## Crystals of two elements: minimum direct gap, density and mean nearest-neighbour distance

Below are the minimum direct gap, density and mean nearest-neighbour distance of 10 crystals of two elements. They were calculated with r2SCAN+rVV10. The program was VASP.

| crystal | minimum direct gap (eV) | density (g/cm³) | mean nearest-neighbour distance (Å) |
|---|---|---|---|
| WTe2 (R3m) | 1.168 | 9.37 | 2.72 |
| Bi2O3 (Fd-3m) | 2.837 | 8.94 | 2.13 |
| WO3 (P-42_1m) | 1.589 | 6.93 | 1.79 |
| HfS2 (Pa-3) | 0.961 | 6.60 | 2.56 |
| PbSe (zinc blende) | 1.266 | 6.03 | 2.95 |
| B2Te5 (I4/m) | 1.223 | 5.90 | 2.39 |
| PbBr2 (P3m1) | 2.888 | 5.77 | 3.04 |
| GaN (P-6m2) | 2.009 | 5.28 | 1.85 |
| MgTe (wurtzite) | 3.147 | 3.78 | 2.79 |
| Li2Te (antifluorite) | 3.793 | 3.44 | 2.81 |

Among these crystals, the minimum direct gap is largest for Li2Te (3.793 eV). It is smallest for HfS2 (0.961 eV). In most cases, the crystal with the larger minimum direct gap has the lower density.

Compare Bi2O3 with B2Te5. The minimum direct gap is larger for Bi2O3 (2.837 eV against 1.223 eV). The density is higher for Bi2O3 (8.94 g/cm³ against 5.90 g/cm³). This runs against the tendency. In minimum direct gap, Bi2O3 and PbBr2 hardly differ (2.837 eV and 2.888 eV). In density they differ clearly (8.94 g/cm³ and 5.77 g/cm³).